Here we look at 7 crystals of space group C2/m that contain oxygen. For each of them the table gives the density, refractive index and static permittivity, calculated with PBEsol in VASP.

\begin{tabular}{lrrr}
\hline
crystal & density (g/cm³) & long-wavelength refractive index & static relative permittivity \\
\hline
AlCu3Rh2O6 & 6.540 & 2.99 & 11.2 \\
Sc2InCu3O6 & 5.230 & 2.41 & 12.2 \\
V2Zn2O7 & 4.326 & 2.37 & 57.3 \\
ZrW2O8 & 5.217 & 1.99 & 15.1 \\
Si3GeO8 & 4.786 & 1.91 & 11.5 \\
Li5SbO5 & 3.668 & 1.81 & 11.4 \\
Na2AlGaO4 & 4.323 & 1.81 & 9.5 \\
\hline
\end{tabular}

Of all the crystals listed, AlCu3Rh2O6 has the highest density, at 6.540 g/cm³. The lowest density belongs to Li5SbO5, at 3.668 g/cm³. There is a tendency in the table for the refractive index to be higher where the density is higher. We should not read too much into this tendency. For ZrW2O8 the density is 5.217 g/cm³ and for V2Zn2O7 it is 4.326 g/cm³, so ZrW2O8 has the higher density. Its refractive index, however, is lower, at 1.99 against 2.37.